Below are the band gap and energy above the bulk of 8 sheets that contain cadmium. The calculations used PBE+D3(BJ) as implemented in the unnamed code.

```
crystal           form  band gap (eV)  energy above the bulk (J/m²)
CdPtSb3       2 layers           0.00                          0.90
ZnCd3Se4      3 layers           1.16                          0.52
MgCdI4    single layer           2.30                          0.22
CaCdI4        4 layers           2.36                          0.22
CdMoTeO6      2 layers           3.13                          0.53
CaCdBr4       3 layers           3.18                          0.20
CdCl2         2 layers           3.76                          0.20
MgCdCl4   single layer           4.23                          0.19
```

There is a tendency for the energy above the bulk to be lower when the band gap is larger. The tendency does not hold for CdMoTeO6 and MgCdI4. Although CdMoTeO6 has a larger band gap (3.13 eV against 2.30 eV), its energy above the bulk of 0.53 J/m² is higher than the 0.22 J/m² of MgCdI4.

The band gap hardly separates CdMoTeO6 (3.13 eV) from CaCdBr4 (3.18 eV). Their energies above the bulk, 0.53 J/m² and 0.20 J/m², are clearly apart. The band gap is largest for MgCdCl4, at 4.23 eV, and smallest for CdPtSb3, at 0.00 eV.